## Table of Fermi velocities for crystals with the Heusler structure

This file holds Fermi velocities for 16 crystals with the Heusler structure. The values come from revPBE calculations run in FLEUR. The crystal structures were relaxed with PBEsol before these calculations. Note on mean atomic mass: it is derived from the formula alone.

| crystal | mean atomic mass (u) | mean Fermi velocity (×10⁵ m/s) |
|---|---|---|
| LuTlCu2 | 127 | 7.96 |
| NbWMo2 | 117 | 6.93 |
| TaNbMo2 | 116 | 7.99 |
| BeOs2Si | 104 | 7.88 |
| LuInCu2 | 104 | 7.19 |
| In2NiAg | 99 | 10.06 |
| LaMgAg2 | 95 | 4.11 |
| Al2RhOs | 87 | 8.29 |
| TiNbMo2 | 83 | 5.12 |
| LiLuCu2 | 77 | 5.44 |
| MnCo2Sb | 74 | 5.01 |
| TiZn2Pd | 71 | 3.12 |
| FeCo2Ge | 62 | 2.89 |
| MnCo2Ge | 61 | 5.18 |
| MnGaCo2 | 61 | 1.97 |
| Fe2CoNi | 57 | 2.05 |

Crystals with a higher mean atomic mass mostly have a higher Fermi velocity as well. There are exceptions. NbWMo2 is an exception. Its mean atomic mass is higher than that of Al2RhOs (117 u against 87 u). Yet its Fermi velocity is lower: 6.93 ×10⁵ m/s against 8.29 ×10⁵ m/s. Of the crystals listed, 5 contain cobalt. On average their Fermi velocity is 3.42 ×10⁵ m/s. The other crystals average 6.74 ×10⁵ m/s. The Fermi velocity is highest for In2NiAg and lowest for MnGaCo2. The values are 10.06 ×10⁵ m/s and 1.97 ×10⁵ m/s.